Below are the mean nearest-neighbour distance and surface energy of 8 films that contain potassium. Every value was computed with MACE-MPA-0+D3(BJ) using MACE 0.3.16.

| crystal | crystal structure | film | mean nearest-neighbour distance (Å) | surface energy (J/m²) |
|---|---|---|---|---|
| KCl(001) | rock salt | 12.5 Å | 3.14 | 0.24 |
| K2MnF4(001) | I4/mmm | 13.1 Å | 2.30 | 0.27 |
| K2BrCl(11-20) | R-3m | 9.0 Å | 3.12 | 0.39 |
| RbKCu2O4(010) | Amm2 | 7.0 Å | 2.05 | 0.42 |
| KLaC2O6(010) | Cm | 5.2 Å | 1.54 | 0.59 |
| K4IrO4(100) | I4/m | 7.8 Å | 2.26 | 0.66 |
| KLaTiO4(100) | P4/nmm | 3.8 Å | 2.07 | 0.92 |
| KLaTi2O6(100) | I-42m | 8.2 Å | 2.01 | 1.23 |

The surface energy is highest for KLaTi2O6(100) and lowest for KCl(001), at 1.23 J/m² and 0.24 J/m² respectively. There is a general tendency here: where the surface energy is higher, the mean nearest-neighbour distance is usually smaller. Comparing K4IrO4(100) and RbKCu2O4(010) shows an exception. The surface energy is higher for K4IrO4(100) (0.66 J/m²) than for RbKCu2O4(010) (0.42 J/m²). The mean nearest-neighbour distance, however, is larger for K4IrO4(100) (2.26 Å) than for RbKCu2O4(010) (2.05 Å).